For this table I ran CP2K with PBE on 14 crystals of space group Pm that contain platinum and took their density of states near the Fermi level, lattice parameter b and lattice parameter a from the output.

| crystal | DOS within 0.2 eV of the Fermi level (states/eV per atom) | b (Å) | a (Å) |
|---|---|---|---|
| Al4Ni3Pt | 0.36 | 3.9458 | 5.12 |
| Pt3IrGe4 | 0.32 | 3.7742 | 5.69 |
| Ti3PtSi4 | 0.63 | 3.7260 | 4.96 |
| CoPt3Ge4 | 0.37 | 3.6976 | 5.61 |
| Pt4Si3Ge | 0.24 | 3.6690 | 5.71 |
| HfPt3Si4 | 0.49 | 3.6562 | 5.70 |
| TiPt3Si4 | 0.56 | 3.5816 | 5.58 |
| CoPdPt2Si4 | 0.30 | 3.5147 | 5.46 |
| TiCoPt2Si4 | 0.38 | 3.4978 | 5.46 |
| Co2Pt2Si3Ge | 0.20 | 3.4856 | 5.32 |
| Ni2PtIrSi4 | 0.30 | 3.4735 | 5.29 |
| CoNi2PtSi2Ge2 | 0.32 | 3.4525 | 5.36 |
| Pd2PtRuSi4 | 0.40 | 3.3950 | 5.60 |
| ZrCoPt2Si4 | 0.35 | 3.2004 | 6.08 |

Of all the crystals here, ZrCoPt2Si4 has the largest lattice parameter a, 6.08 Å, and Ti3PtSi4 the smallest lattice parameter a, 4.96 Å. There is no pattern I can make out linking lattice parameter a to lattice parameter b for these crystals. The 3 crystals that contain nickel have a mean lattice parameter a of 5.26 Å. For the others it is 5.56 Å.